For 8 crystals of space group Amm2, the table gives the minimum direct gaps. These are calculated values, obtained with HSE06 in VASP 6.6.1. The geometries used here come from an earlier relaxation with PBE, not with the method that produced the tabulated values. The mean atomic mass in the table is taken from the formula, not from the calculations.

| crystal | minimum direct gap (eV) | mean atomic mass (u) |
|---|---|---|
| CsPbCl3 | 3.187 | 89.29 |
| Al4Sb3P | 0.983 | 63.02 |
| Ga4AsP3 | 2.005 | 55.84 |
| KScSn2O6 | 3.313 | 41.75 |
| KLaTi2O6 | 3.987 | 36.97 |
| NaLaTi2O6 | 3.971 | 35.36 |
| KYTi2O6 | 4.325 | 31.97 |
| KScTi2O6 | 4.641 | 27.58 |

The mean atomic mass mostly runs against the minimum direct gap. Crystals whose minimum direct gap is larger generally show a lower mean atomic mass. CsPbCl3 runs against this trend. Its minimum direct gap is larger than that of Al4Sb3P (3.187 eV against 0.983 eV), yet its mean atomic mass is higher (89.29 u against 63.02 u). The largest minimum direct gap in the table belongs to KScTi2O6, at 4.641 eV. At the other end, Al4Sb3P has the smallest minimum direct gap, at 0.983 eV. The minimum direct gap declines steadily through KScTi2O6 4.641 eV, KYTi2O6 4.325 eV, KLaTi2O6 3.987 eV, where only one element changes, each time to the next one down the same group.